Here are the volume per atom, net spin moment per atom and formation energy for 12 crystals that contain manganese. All values were calculated with PBE, using VASP.

```
crystal,volume per atom (Å³),net moment per atom (μB),formation energy (eV/atom)
LaMn5As3 (Cmcm),15.82,0.00,-0.406
YMn6Ga6 (Immm),14.79,0.00,-0.205
Mn4Te3Se (P-6m2),22.36,0.00,-0.222
Sc4Mn3Ga16 (P4/mmm),17.04,0.25,-0.357
Cs6K3MnSb4 (P6_3/mmc),45.24,0.29,-0.348
Ba2MnSnO6 (P-3m1),15.88,0.30,-2.138
MnGe4Te3Se2 (I4mm),25.10,0.49,-0.109
Mn10Ga3InFe2 (Pm),12.62,0.61,0.113
Mn6Al13Pd7 (R-3),14.37,0.65,-0.490
ZrMn6Ga6 (Immm),14.12,0.69,-0.195
Mn3B3C (P6_3/mmc),10.60,0.74,0.349
Mn6AlBSb (P-6),12.61,1.18,-0.039
```

- As a rule, a larger volume per atom goes with a smaller net spin moment per atom in this table, with some exceptions.
- MnGe4Te3Se2 and YMn6Ga6 go against this. The volume per atom of MnGe4Te3Se2 is larger (25.10 Å³ against 14.79 Å³), but its net spin moment per atom is larger than that of YMn6Ga6 (0.49 μB against 0.00 μB).
- Mn10Ga3InFe2 and Mn6AlBSb are a useful pair here: almost the same volume per atom (12.62 Å³ versus 12.61 Å³), but a clearly different net spin moment per atom (0.61 μB versus 1.18 μB).